**The Debye temperature, elastic constant C44, elastic constant C12 and volume per atom of crystals of space group P3m1 that contain carbon from calculation**

For each of 8 crystals of space group P3m1 that contain carbon, we calculated the Debye temperature, elastic constant C44, elastic constant C12 and volume per atom with SevenNet-l3i5, using SevenNet, and the results are collected in the table below.

```
crystal      elastic Debye temperature (K)  C44 (GPa)  C12 (GPa)  volume per atom (Å³)
TaWC                                   315       94.4      153.4                 13.54
NbWC                                   348       88.4      143.9                 13.66
VWC                                    409      100.6      172.8                 11.95
Ti3Ta3Al2C4                            456       79.5      131.8                 13.14
Ta2NbCN2                               536      135.1      223.3                 11.20
Si11C                                  554       46.5       57.8                 18.81
TiMo3CN3                               569       74.8      241.5                 10.25
Ti3V3Si2C4                             641       99.6      137.6                 11.27
```

A higher elastic constant C12 and a smaller volume per atom tend to go together in these crystals, even if not every crystal fits the pattern. Not every pair follows this pattern. Compare TaWC and Ti3V3Si2C4: TaWC has the higher elastic constant C12, 153.4 GPa to 137.6 GPa, and still its volume per atom, 13.54 Å³, is larger than the 11.27 Å³ of Ti3V3Si2C4. The series VWC 172.8 GPa, NbWC 143.9 GPa, TaWC 153.4 GPa shows no steady group trend: as the element that changes moves down its group, the elastic constant C12 goes up at some steps and down at others.

These results do not show that every crystal listed can be made. Some of them have so far existed only on paper.